# Results: band gaps of crystals that contain strontium

The values of band gaps shown here for 17 crystals that contain strontium come from PBE calculations carried out in Elk 10.4.9. The geometries used here come from an earlier relaxation with PBEsol. The mean atomic mass was worked out from the formula of each crystal, not from the calculations.

| crystal | structure | mean atomic mass (u) | band gap (eV) |
|---|---|---|---|
| SrCaF4 | P4/mmm | 34 | 7.07 |
| Sr2TaGaO6 | Fm-3m | 52 | 4.06 |
| BaSrZr2O6 | P4/mmm | 50 | 3.30 |
| Sr2ZrTiO6 | Fm-3m | 41 | 2.49 |
| BaSrO2 | P4/mmm | 64 | 2.16 |
| Sr2TiO4 | I4/mmm | 41 | 2.04 |
| Sr2BrN | R-3m | 67 | 1.92 |
| SrCaNF | R3m | 40 | 1.91 |
| Sr2IN | R-3m | 79 | 1.90 |
| SrTiO3 | cubic perovskite | 37 | 1.89 |
| Sr2ZrTiO6 | P4/mmm | 41 | 1.88 |
| Sr2TeSe | P4/mmm | 95 | 1.83 |
| SrGa2 | P6/mmm | 76 | 0.00 |
| Sr6GeSnO2 | P4/mmm | 75 | 0.00 |
| SrPt2 | cubic Laves | 159 | 0.00 |
| SrCd | CsCl type | 100 | 0.00 |
| Sr3PbO | Pm-3m | 97 | 0.00 |

The mean atomic mass and the band gap run roughly against each other in this table, in that a higher mean atomic mass usually comes with a smaller band gap. Comparing Sr2TaGaO6 and SrTiO3 shows an exception. The mean atomic mass is higher for Sr2TaGaO6 (52 u) than for SrTiO3 (37 u). The band gap, however, is larger for Sr2TaGaO6 (4.06 eV) than for SrTiO3 (1.89 eV). Likewise, BaSrZr2O6 and SrCaNF do not follow the trend. The mean atomic mass of BaSrZr2O6 is higher, at 50 u against 40 u for SrCaNF, yet the band gap of BaSrZr2O6, 3.30 eV, is larger than that of SrCaNF, 1.91 eV.